Volume per atom, density and band gap of crystals that contain chlorine

For 7 crystals that contain chlorine I computed the volume per atom, density and band gap using r2SCAN+rVV10 as implemented in VASP. The values are collected below.

| crystal | volume per atom (Å³) | density (g/cm³) | band gap (eV) |
|---|---|---|---|
| YCuCl4 (I-4) | 21.9 | 3.719 | 2.2 |
| SrCl2 (R3m) | 30.8 | 2.847 | 4.8 |
| Cs2RbCl3 (R-3m) | 40.3 | 3.143 | 4.5 |
| KCl (rock salt) | 30.3 | 2.040 | 5.8 |
| YBeCl5 (P4/mmm) | 21.6 | 3.028 | 2.5 |
| HgGeCl4 (I-4) | 26.5 | 4.341 | 2.0 |
| AgCl (Cmcm) | 19.8 | 6.005 | 1.0 |

Crystals with a larger band gap mostly have a lower density, though not without exceptions. Compare Cs2RbCl3 with YBeCl5: the first has the larger band gap (4.5 eV against 2.5 eV) and still the higher density (3.143 g/cm³ against 3.028 g/cm³).